Summary of band gaps across crystals that contain tin

I've put the band gaps of 10 crystals that contain tin into the table below. The figures come from LDA calculations run in Quantum ESPRESSO. I should mention that the crystal structures were relaxed beforehand with HSE06, not with the method used here. Unlike the other values, the mean atomic mass does not depend on the calculations, only on the formula.

| crystal | band gap (eV) | mean atomic mass (u) |
|---|---|---|
| Zr3SnO8 (I-42m) | 3.829 | 43.4 |
| ZrSnO4 (I4_1/a) | 3.307 | 45.7 |
| SnSiO4 (P6_3mc) | 3.017 | 35.1 |
| Ca2SnO4 (Pbam) | 2.843 | 37.6 |
| ZrSn3O8 (I-42m) | 1.982 | 47.9 |
| SnO2 (P6_3/mmc) | 1.651 | 50.2 |
| SnO2 (P4_2/nmc) | 1.140 | 50.2 |
| ZrSnS4 (P-4m2) | 0.798 | 56.4 |
| Li2SnTe3 (Imm2) | 0.311 | 85.9 |
| Cu2ZnSnS4 (I-4) | 0.150 | 54.9 |

The table suggests that the band gap tends to be smaller in crystals whose mean atomic mass is higher, at least as a rule. Zr3SnO8 has a higher mean atomic mass than SnSiO4 (43.4 u against 35.1 u), but its band gap, 3.829 eV, is larger than that of SnSiO4, 3.017 eV. Of all the crystals here, Zr3SnO8 has the largest band gap (3.829 eV) and Cu2ZnSnS4 the smallest (0.150 eV).